### Longitudinal speed of sound, shear modulus and elastic constant C11 for a set of crystals of space group R3m

Below are the longitudinal speed of sound, shear modulus and elastic constant C11 for 19 crystals of space group R3m, calculated with PET-OMAD-S as implemented in UPET 0.3.1. The mean atomic mass does not depend on the calculations at all, as it is fixed by the formula.

| crystal | longitudinal speed of sound (km/s) | mean atomic mass (u) | shear modulus (GPa) | C11 (GPa) |
|---|---|---|---|---|
| Mg6HgTe7 | 3.5 | 88.5 | 9 | 57 |
| Cd5Te4Se | 3.2 | 115.1 | 14 | 63 |
| Ga6InSb7 | 3.8 | 99.0 | 24 | 83 |
| ZnAlSbTe | 4.1 | 85.4 | 27 | 89 |
| InCdPS | 4.4 | 72.6 | 25 | 100 |
| Ga2In3As3P2 | 4.4 | 77.1 | 30 | 107 |
| LiSiGe | 4.7 | 35.9 | 29 | 126 |
| AlGa3SbP3 | 5.4 | 56.4 | 40 | 131 |
| Al5As2P3 | 6.6 | 37.8 | 39 | 138 |
| Al2CuAg | 4.5 | 56.3 | 21 | 142 |
| InBSbN | 4.9 | 65.3 | 43 | 174 |
| HfNbSiC | 5.2 | 77.9 | 57 | 257 |
| Zr2Ta2SiC3 | 5.8 | 76.1 | 91 | 339 |
| YSc2GaN4 | 7.5 | 38.1 | 90 | 352 |
| Sc3GaInN5 | 7.5 | 38.9 | 98 | 369 |
| Hf2TiMoN4 | 6.0 | 69.6 | 111 | 382 |
| Si4SnC5 | 9.5 | 29.1 | 144 | 398 |
| Hf3Ta2Nb2N7 | 6.0 | 84.4 | 140 | 447 |
| Ti2TaNbN4 | 7.3 | 53.2 | 143 | 459 |

On the whole, a higher shear modulus goes along with a higher elastic constant C11 in this set. One pair that goes against the trend is Ga2In3As3P2 and Al2CuAg. The shear modulus is 30 GPa for Ga2In3As3P2 and 21 GPa for Al2CuAg, while the elastic constant C11 is 107 GPa and 142 GPa, so the elastic constant C11 of Ga2In3As3P2 is lower despite its higher shear modulus.

Averaged over the 3 entries that contain tantalum, the elastic constant C11 is 415 GPa, while the remaining crystals average 186 GPa. Ti2TaNbN4 has the highest elastic constant C11 in the table at 459 GPa, while Mg6HgTe7 has the lowest at 57 GPa.